The table lists the band gap and electronic permittivity of 10 crystals that contain iodine, all calculated with PBE in Quantum ESPRESSO 7.5.

```
crystal     structure  band gap (eV)  electronic relative permittivity
Cs3Sb2I9        P-3m1           1.55                               5.2
AgI          wurtzite           1.36                               5.1
CsI         CsCl type           3.69                               3.2
AgI       zinc blende           1.34                               5.1
KI          NiAs type           3.77                               2.8
Na4HI3          Pm-3m           2.88                               3.3
Sr2H3I          P-3m1           2.10                               4.6
K4IF3           Pm-3m           4.48                               2.1
Na3LiI4         P-43m           3.83                               2.7
Na3ICl2         P-3m1           2.95                               2.8
```

The band gap and the electronic permittivity tend to move in opposite directions: a larger band gap usually comes with a lower electronic permittivity. The tendency does not hold for Cs3Sb2I9 and AgI (zinc blende). The band gap of Cs3Sb2I9 is larger (1.55 eV against 1.34 eV), but its electronic permittivity is higher (5.2 against 5.1). The band gap ranges from 1.34 eV for AgI (zinc blende) to 4.48 eV for K4IF3.